### Calculated maximum gap near the Fermi level, change in volume per atom and distance to the site's neighbours for point defects in crystals that contain sulfur

I ran PBE+D4 calculations in CP2K 2026.2 on 7 point defects in crystals that contain sulfur, and the table below collects their maximum gap near the Fermi level, change in volume per atom and distance to the site's neighbours.

| crystal | crystal structure | defect | max. gap near the Fermi level (eV) | change in volume (%) | mean distance to neighbours (Å) |
|---|---|---|---|---|---|
| Sr4Se3S | R-3m | I-doped, cell of 32 atoms | 2.498 | 1.404 | 3.2693 |
| SbSBr | Pnma | Cl-doped, cell of 24 atoms | 1.564 | 0.760 | 2.8340 |
| Cd4TeS3 | P-43m | As-doped, cell of 32 atoms | 0.391 | 0.576 | 2.6114 |
| Zn3Cd2SeS4 | R3m | Br-doped, cell of 30 atoms | 0.500 | 3.276 | 2.6943 |
| Cd4TeSe2S | Pmm2 | 12.5% P | 0.417 | −0.938 | 2.5005 |
| LiGaS2 | R3m | 12.5% Br | 0.483 | 7.145 | 2.6795 |
| Cd4SeS3 | P3m1 | 6.25% In | 0.508 | 1.126 | 2.5640 |

- I-doped Sr4Se3S has the largest maximum gap near the Fermi level here (2.498 eV), while As-doped Cd4TeS3 has the smallest (0.391 eV).
- As a rule, the maximum gap near the Fermi level is larger where the distance to the site's neighbours is larger, with some exceptions.
- I note an exception in LiGaS2 with 12.5% Br and Cd4SeS3 with 6.25% In. The distance to the site's neighbours is 2.6795 Å for LiGaS2 with 12.5% Br and 2.5640 Å for Cd4SeS3 with 6.25% In, and the maximum gap near the Fermi level is 0.483 eV and 0.508 eV, so the maximum gap near the Fermi level of LiGaS2 with 12.5% Br is smaller.
- The crystals that contain cadmium, 4 in number, average 0.454 eV in maximum gap near the Fermi level, while the rest average 1.515 eV.